Calculated densities of states near the Fermi level of crystals that contain germanium

The table below lists the densities of states near the Fermi level of 7 crystals that contain germanium, calculated with LDA+SOC in FLEUR. All structures were first relaxed with PBE and then used as they were. Unlike the other columns, the mean atomic mass is simply worked out from the formula.

```
crystal  structure  mean atomic mass (u)  DOS within 0.2 eV of the Fermi level (states/eV per atom)
Ti2SiGe       Pmmm                 49.11                                                       0.62
YTlGe         Cmcm                121.97                                                       0.52
Ta2SiGe       Pmmm                115.65                                                       0.46
GeC      rock salt                 42.32                                                       0.45
Hf2SiGe       Pmmm                114.42                                                       0.45
Zr2SiGe       Pmmm                 70.79                                                       0.43
YAlGe         Cmcm                 62.84                                                       0.28
```

We see no clear connection between the density of states near the Fermi level and the mean atomic mass among these crystals. The density of states near the Fermi level ranges from 0.28 states/eV per atom for YAlGe to 0.62 states/eV per atom for Ti2SiGe. Replacing one element by the one below it in the same group does not move the density of states near the Fermi level in a single direction: Ti2SiGe 0.62 states/eV per atom, Zr2SiGe 0.43 states/eV per atom, Hf2SiGe 0.45 states/eV per atom.